Table of density and lattice parameter a for crystals of space group Pmmm that contain nitrogen

Below are 8 crystals of space group Pmmm that contain nitrogen. For each, the table gives density and lattice parameter a as calculated with PET-OMat-S in UPET 0.3.1.

```
crystal      density (g/cm³)   a (Å)
YAl3N4                   4.6  3.0154
YSc2BN4                  4.6  3.0351
Y3Sc4AlN8                4.9  3.2812
Y3Sc4GaN8                5.2  3.3000
Y3Sc4InN8                5.4  3.3352
Sr2Tl2PN                 6.0  4.5880
Zr2Pb2N3F3               7.5  4.1453
Cd2Co3Ni3N2              8.8  3.8030
```

The density follows the lattice parameter a in most cases. A larger lattice parameter a tends to mean a higher density. Sr2Tl2PN goes against this: its lattice parameter a is larger than that of Cd2Co3Ni3N2 (4.5880 Å against 3.8030 Å), yet its density is lower (6.0 g/cm³ against 8.8 g/cm³). Down one group: Y3Sc4AlN8 3.2812 Å, Y3Sc4GaN8 3.3000 Å, Y3Sc4InN8 3.3352 Å. The lattice parameter a rises at each step. For lattice parameter a, the top value is 4.5880 Å, for Sr2Tl2PN. The bottom value is 3.0154 Å, for YAl3N4. Split the table by whether the crystals contain yttrium. The 5 that do have a mean lattice parameter a of 3.1934 Å. The others average 4.1788 Å.